The elastic constant C12 and elastic constant C11 shown here were calculated for 10 crystals of four elements with UPET at the PET-OMAD-S level. Mean atomic mass follows from the formula alone and is not a result of the calculations.

\begin{tabular}{lrrr}
\hline
crystal & C12 (GPa) & C11 (GPa) & mean atomic mass (u) \\
\hline
Cd4HgRh2Si (R3m) & 89 & 123.66 & 111 \\
Ga2In5SbAs6 (R3m) & 34 & 87.31 & 92 \\
AlIn4BAs6 (P3m1) & 47 & 86.72 & 79 \\
GaAgSiSe4 (I-4) & 19 & 52.12 & 75 \\
TiTaAl5W (P4/mmm) & 135 & 191.29 & 68 \\
TiTa2Nb2N5 (I4/mmm) & 317 & 477.62 & 67 \\
AlWCO (P3m1) & 255 & 239.40 & 60 \\
AlWCN (P3m1) & 176 & 311.44 & 59 \\
LiIn2CuS4 (I-4) & 45 & 67.60 & 54 \\
Mg2Zn3TeS4 (R3m) & 45 & 90.46 & 50 \\
\hline
\end{tabular}

In general, the elastic constant C11 increases with the elastic constant C12, though not in every case. Compare AlIn4BAs6 and Mg2Zn3TeS4. With 47 GPa, the elastic constant C12 of AlIn4BAs6 is higher than the 45 GPa of Mg2Zn3TeS4, yet its elastic constant C11, 86.72 GPa, is lower than 90.46 GPa. Crystals that contain indium, 3 in number, average 42 GPa in elastic constant C12, compared with 148 GPa for the rest.